## The volume per atom, formation energy and maximum atomic spin moment of crystals of space group Amm2

For 14 crystals of space group Amm2 we compute the volume per atom, formation energy and maximum atomic spin moment with PBE, using VASP 6.6.1, and collect the results in the table below. Volumes from PBE typically exceed measured ones by a small amount, which makes the densities slightly too low.

```
crystal        volume per atom (Å³)  formation energy (eV/atom)  max. spin moment of an atom (μB)
Zr2ZnNi2Ge                    15.44                      -0.474                               0.3
MnCoB2                         8.06                      -0.396                               1.6
Ca3Sc2Mn17Ge8                 15.62                      -0.094                               2.6
TiFeBi2O6                     15.65                      -1.680                               3.5
TiFe2Co                       12.26                      -0.142                               2.3
KHf2FeO6                      14.03                      -2.491                               3.9
Ba2Fe4SbP3                    19.42                      -0.658                               0.0
Ca5Co17Si2Ge6                 15.12                      -0.231                               1.3
K5Mn2Tl11                     35.17                       0.017                               3.9
Hf3Mn2Cu9P7                   13.91                      -0.383                               3.1
La4Fe3Si5                     20.91                      -0.473                               1.8
Ba2Co4AsP3                    18.39                      -0.798                               0.4
Co5Ir                         11.58                       0.019                               1.8
Mn3Cr2Fe                      11.20                       0.121                               0.1
```

In this table the volume per atom and the maximum atomic spin moment show no clear relation. For Zr2ZnNi2Ge the volume per atom is 15.44 Å³, for Ca3Sc2Mn17Ge8 it is 15.62 Å³, almost the same. The maximum atomic spin moment, in contrast, differs clearly: 0.3 μB and 2.6 μB.